This table gives calculated values of the effective hole mass, band gap and effective electron mass for 8 crystals of space group R3. All calculations were carried out with optB88-vdW in SIESTA 5.4.2.

```
crystal	hole mass (mₑ)	band gap (eV)	electron mass (mₑ)
Zn6Se5S	0.290	1.310	0.102
MgZn5O6	0.604	1.343	0.198
LuAlGa2Se6	0.853	0.321	0.084
LuAlGa2S6	1.041	1.010	0.182
La2ScInO6	1.957	4.018	0.750
LuAlGa2O6	1.964	2.764	0.306
ScGaIn2O6	2.101	2.134	0.268
TiZn2GeO6	2.865	2.522	1.332
```

The band gap ranges from 0.321 eV for LuAlGa2Se6 to 4.018 eV for La2ScInO6. Crystals with a larger band gap tend to have a larger effective electron mass as well, although the trend is not perfect. Compare Zn6Se5S with LuAlGa2S6: Zn6Se5S has the larger band gap (1.310 eV against 1.010 eV) but the smaller effective electron mass (0.102 mₑ against 0.182 mₑ). Calculations of this kind do not tell us whether all of these crystals can actually be made, and some of them exist only on paper.